Electron affinity and band gap for a set of sheets that contain germanium

The table lists the electron affinity and band gap of 12 sheets that contain germanium, calculated with HSE06@PBE in GPAW 26.7.0. The geometries come from an earlier relaxation with rev-vdW-DF2.

```
crystal                      form  electron affinity (eV)  band gap (eV)
TlGeF3                   2 layers                   2.234          4.389
GeBiSbTe4                2 layers                   4.009          0.778
GeSnSe2                  4 layers                   3.886          1.014
Ge2Bi3SbTe8          single layer                   3.970          1.336
GeI2                 single layer                   3.375          2.874
Ge2Sb2S5                 2 layers                   4.789          0.768
GeSiO3               single layer                   1.188          5.505
Ge4TeSe3                 2 layers                   3.477          0.969
GeBi2Te4     parallel, Te over Te                   4.004          1.294
GeC                      4 layers                   4.058          1.278
Ge6Sn2Se5S3          single layer                   3.399          1.522
Ge4Se3S              single layer                   3.088          1.670
```

Crystals with a larger electron affinity mostly have a smaller band gap. An exception: GeBi2Te4, with a larger electron affinity than Ge4TeSe3 (4.004 eV against 3.477 eV), has a band gap of 1.294 eV, which is larger than the 0.969 eV of Ge4TeSe3. Averaged over the 3 crystals that contain antimony, the band gap is 0.961 eV. Averaged over the others, it is 2.279 eV. In the table, GeSiO3 has the largest band gap, at 5.505 eV, and Ge2Sb2S5 has the smallest band gap, at 0.768 eV.